## A table of defect formation energy and outward shift of the neighbours for nitrogen vacancies

For 15 nitrogen vacancies, defect formation energy and outward shift of the neighbours were computed with VASP 6.6.1 at the r2SCAN level and are collected below.

| crystal | crystal structure | defect | defect formation energy (eV) | mean outward shift of neighbours (Å) |
|---|---|---|---|---|
| Ti3CN2 | I4/mmm | N vacancy, cell of 29 atoms | 3.079 | 0.09 |
| Ge3Sn3N8 | P-6 | N vacancy (next to 2 Ge and 1 Sn), cell of 27 atoms | 1.917 | -0.13 |
| Si2Ge3SnN8 | Pm | N vacancy (site 4 of 8), cell of 27 atoms | 4.295 | 0.15 |
| Ge3N4 | P31c | N vacancy (site 3 of 4), cell of 27 atoms | 3.056 | -0.09 |
| Hf5CN4 | R-3m | N vacancy (site 1 of 2), cell of 29 atoms | 3.735 | 0.04 |
| GaInN2 | R3m | N vacancy (next to 3 Ga and 1 In), cell of 27 atoms | 2.858 | 0.05 |
| YSc2InN4 | P2/m | N vacancy (next to 2 In, 3 Sc and 1 Y), cell of 31 atoms | 2.987 | 0.04 |
| Ca2BrN | R-3m | N vacancy, cell of 27 atoms | 4.285 | 0.15 |
| ZnGeN2 | R3m | N vacancy (next to 3 Ge and 1 Zn), cell of 27 atoms | 2.912 | -0.03 |
| La3InN | Pm-3m | N vacancy, cell of 39 atoms | 4.235 | 0.12 |
| ZrHf4N5 | I4/m | N vacancy (next to 5 Hf and 1 Zr), cell of 29 atoms | 3.650 | 0.01 |
| Al2PN | R3m | N vacancy, cell of 27 atoms | 4.021 | 0.08 |
| GaIn3AsN3 | P3m1 | N vacancy (next to 4 In), cell of 31 atoms | 0.948 | -0.19 |
| AlGaIn6N8 | P3m1 | N vacancy (site 3 of 4), cell of 31 atoms | 2.139 | -0.04 |
| GaAl3N4 | P3m1 | N vacancy (site 4 of 4), cell of 31 atoms | 6.537 | -0.03 |

- Among the 4 crystals that contain gallium, the mean outward shift of the neighbours is -0.05 Å. For all others it is 0.04 Å.
- In general, outward shift of the neighbours and defect formation energy rise together in this set.
- For the N vacancy in Ti3CN2 and the N vacancy in GaAl3N4, the trend is reversed: 0.09 Å against -0.03 Å in outward shift of the neighbours, but 3.079 eV against 6.537 eV in defect formation energy, so the defect formation energy of the N vacancy in Ti3CN2 is lower.

Here the defects carry no charge, and their energies assume atoms are exchanged with the pure elements.